# Films that contain titanium and their density of states near the Fermi level and work function

The table lists the density of states near the Fermi level and work function of 17 films that contain titanium, as calculated with r2SCAN in the unnamed plane-wave code. Prior to these calculations, the structures were relaxed with PBE.

| crystal | crystal structure | film | DOS within 0.2 eV of the Fermi level (states/eV per atom) | work function (eV) |
|---|---|---|---|---|
| Ti3NbAl2C2(11-20) | P3m1 | 7.7 Å | 0.6 | 3.25 |
| Zr3TiN2(010) | Amm2 | 7.7 Å | 0.7 | 3.33 |
| TiNbAlC(11-20) | P6_3mc | 4.6 Å | 0.6 | 3.72 |
| TiCoSi(10-10) | P-62m | 5.2 Å | 1.1 | 3.77 |
| Ti4Al2CN(11-20) | P-3m1 | 4.5 Å | 0.7 | 3.77 |
| Ti2SeS(100) | Imm2 | 8.4 Å | 0.6 | 3.77 |
| HfTiMo2C4(010) | C2/m | 6.2 Å | 0.5 | 3.88 |
| ZrTiSi2(100) | Pmn2_1 | 5.6 Å | 0.5 | 3.89 |
| TiV4Si3(101) | I4/mcm | 6.3 Å | 0.9 | 4.07 |
| Ti3Co2NiSi3(110) | Amm2 | 5.2 Å | 0.9 | 4.09 |
| Ti2AlSi(010) | – | 7 Å, Al at the surface | 0.8 | 4.30 |
| Ti3Pd5(110) | P4/mmm | 7.0 Å | 0.8 | 4.40 |
| Ti3CoPd2Ge3(110) | Amm2 | 5.3 Å | 0.7 | 4.41 |
| TiReSi(10-10) | P-62m | 13.8 Å | 0.5 | 4.56 |
| Ti2SiGe(110) | P2/m | 4.5 Å | 0.7 | 4.61 |
| TiPtSi2(010) | – | 9 Å, Si at the surface | 0.5 | 4.84 |
| TiCo6Ge6(10-11) | P6/mmm | 11.4 Å | 0.6 | 4.93 |

Among the crystals listed, TiCo6Ge6(10-11) has the largest work function, at 4.93 eV, and Ti3NbAl2C2(11-20) the smallest, at 3.25 eV. The work function and the density of states near the Fermi level vary largely independently of each other in the table. Although the work function is almost equal for TiNbAlC(11-20) (3.72 eV) and TiCoSi(10-10) (3.77 eV), the density of states near the Fermi level differs markedly, being 0.6 states/eV per atom and 1.1 states/eV per atom respectively. Averaged over the 3 crystals that contain germanium, the work function is 4.65 eV, compared with 3.97 eV for the rest of the table.